Using VASP at the optB86b-vdW level, I obtained the density of states near the Fermi level and work function for 7 films with (110) faces, as tabulated below. Before these calculations, I relaxed the crystal structures with a different method, PBEsol.

```
crystal         crystal structure                     film  DOS within 0.2 eV of the Fermi level (states/eV per atom)  work function (eV)
MnCo(110)               CsCl type                    4.0 Å                                                      1.601                4.86
Re2Si(110)                 I4/mmm                   10.3 Å                                                      0.640                4.75
InN(110)                rock salt                    6.6 Å                                                      0.194                4.73
Al2Pt(110)           antifluorite                    8.3 Å                                                      0.440                4.60
Y2CdAuPb2(110)                  –  10 Å, Cd at the surface                                                      0.673                4.32
MgAu(110)               CsCl type                   13.8 Å                                                      0.291                4.26
Hf(110)                       fcc                   14.0 Å                                                      1.390                3.52
```

I find the highest density of states near the Fermi level for MnCo(110) and the lowest for InN(110), at 1.601 states/eV per atom and 0.194 states/eV per atom respectively. I find no clear relation between the density of states near the Fermi level and the work function in this set.